## Calculated values of distance to the site's neighbours and substitution energy across magnesium-doped crystals

The table below lists the distance to the site's neighbours and substitution energy of 8 magnesium-doped crystals, calculated with rVV10 in the unnamed code.

| crystal | crystal structure | defect | mean distance to neighbours (Å) | substitution energy (eV) |
|---|---|---|---|---|
| WS2 | P6_3/mmc | Mg-doped, cell of 24 atoms | 2.5093 | 2.845 |
| MoSe2 | P6_3/mmc | Mg-doped, cell of 24 atoms | 2.6427 | 2.519 |
| ScVBr6 | P-31m | Mg-doped, cell of 48 atoms | 2.6744 | 2.068 |
| TaMnTe2Se2 | P-6m2 | Mg-doped, cell of 24 atoms | 2.8607 | -0.034 |
| Bi4Sb2Te8S | C2/m | Mg-doped, cell of 30 atoms | 2.9553 | -0.887 |
| GeSb4Te7 | P-3m1 | Mg-doped, cell of 48 atoms | 3.0423 | -1.100 |
| SbAsSe3 | Pnma | Mg-doped, cell of 40 atoms | 2.7453 | -1.173 |
| ScGeSbTe4 | R3m | Mg-doped, cell of 28 atoms | 3.0481 | -1.560 |

As a rule, though not in every case, the substitution energy is lower where the distance to the site's neighbours is larger. The tendency does not hold for Mg-doped Bi4Sb2Te8S and Mg-doped SbAsSe3. The distance to the site's neighbours is 2.9553 Å for Mg-doped Bi4Sb2Te8S and 2.7453 Å for Mg-doped SbAsSe3, while the substitution energy is -0.887 eV and -1.173 eV respectively, so the substitution energy of Mg-doped Bi4Sb2Te8S is higher. The substitution energy ranges from -1.560 eV for Mg-doped ScGeSbTe4 to 2.845 eV for Mg-doped WS2.